Calculated work function, density of states near the Fermi level, mean nearest-neighbour distance and surface energy for films with (010) faces

For this report, 12 films with (010) faces were studied. Their work function, density of states near the Fermi level, mean nearest-neighbour distance and surface energy, as calculated with PBEsol in the unnamed code, are shown in the table.

| crystal | crystal structure | film | work function (eV) | DOS within 0.2 eV of the Fermi level (states/eV per atom) | mean nearest-neighbour distance (Å) | surface energy (J/m²) |
|---|---|---|---|---|---|---|
| CoCu5Pt(010) | Cm | 6.5 Å | 4.626 | 0.75 | 2.430 | 2.03 |
| GaIn2AsN2(010) | Imm2 | 5.6 Å | 4.379 | 0.20 | 2.133 | 0.99 |
| MnCoP(010) | Pnma | 3.4 Å | 4.626 | 0.85 | 2.248 | 2.50 |
| Ta2NbWMo2(010) | Cmm2 | 6.9 Å | 4.829 | 0.95 | 2.723 | 2.95 |
| Hf2V2CN3(010) | C2/m | 6.1 Å | 3.673 | 0.59 | 2.021 | 2.78 |
| Ta2WCN2(010) | Amm2 | 17.5 Å | 4.266 | 0.26 | 2.169 | 3.57 |
| W2Si3Ge(010) | Cmmm | 7.9 Å | 4.489 | 0.57 | 2.544 | 2.38 |
| TiNb2N3(010) | Cmcm | 15.3 Å | 3.704 | 0.41 | 2.136 | 2.42 |
| Mn2CoNiP2(010) | P2_1/m | 6.8 Å | 4.672 | 0.73 | 2.220 | 2.34 |
| Ti3CrCN3(010) | Cm | 4.5 Å | 3.765 | 0.54 | 1.960 | 3.04 |
| WMo4C5(010) | Amm2 | 7.2 Å | 4.337 | 0.45 | 2.104 | 3.76 |
| PtIrSiGe(010) | Pmc2_1 | 18.2 Å | 4.928 | 0.19 | 2.418 | 2.13 |

- The largest work function is found for PtIrSiGe(010) and the smallest for Hf2V2CN3(010), with values of 4.928 eV and 3.673 eV.
- Crystals with a larger work function mostly have a larger mean nearest-neighbour distance as well, although this is a tendency and not a strict rule.
- An exception is Mn2CoNiP2(010): its work function is larger than that of W2Si3Ge(010) (4.672 eV against 4.489 eV), yet its mean nearest-neighbour distance is smaller (2.220 Å against 2.544 Å).
- A further exception is GaIn2AsN2(010). Its work function is larger than that of Ta2WCN2(010) (4.379 eV compared with 4.266 eV), yet its mean nearest-neighbour distance (2.133 Å) is smaller than that of Ta2WCN2(010) (2.169 Å).